We calculated the formation energy, volume per atom and minimum optical phonon frequency of 10 crystals that contain germanium with PBE+D3(BJ) in CP2K. The table collects the results. Mean atomic masses are taken from the formulas, not from the calculations.

| crystal | formation energy (eV/atom) | volume per atom (Å³) | mean atomic mass (u) | min. optical phonon at Γ (cm⁻¹) |
|---|---|---|---|---|
| Ba3Ge2 (P4_32_12) | −0.5960 | 34.80 | 111.45 | 30.1 |
| Ge2SeS3 (P3m1) | −0.2888 | 20.06 | 53.40 | 32.5 |
| Sr4GeBr4 (P-43m) | −1.5300 | 40.69 | 82.53 | 35.5 |
| Ge3Sn (P3m1) | 0.0636 | 26.29 | 84.15 | 36.8 |
| Ge3C (P3m1) | 0.5444 | 17.50 | 57.48 | 49.7 |
| GeSn4C3 (P-4m2) | 0.8353 | 19.05 | 72.94 | 53.3 |
| GePb4C3 (P-43m) | 1.2992 | 22.41 | 117.18 | 55.6 |
| Ag2HgGe (F-43m) | 0.1980 | 18.87 | 122.24 | 65.8 |
| Si2GeC (P-4m2) | 0.3103 | 14.92 | 35.20 | 142.3 |
| Si4GeC3 (P-43m) | 0.1787 | 12.56 | 27.63 | 204.2 |

The minimum optical phonon frequency is highest for Si4GeC3 (204.2 cm⁻¹) and lowest for Ba3Ge2 (30.1 cm⁻¹). As a tendency, a lower minimum optical phonon frequency is found together with a larger volume per atom. Ge3Sn runs against this tendency: its volume per atom is larger than that of Ge2SeS3 (26.29 Å³ vs. 20.06 Å³), but its minimum optical phonon frequency is higher (36.8 cm⁻¹ vs. 32.5 cm⁻¹). The 5 crystals that contain carbon have a mean minimum optical phonon frequency of 101.0 cm⁻¹, the others one of 40.1 cm⁻¹.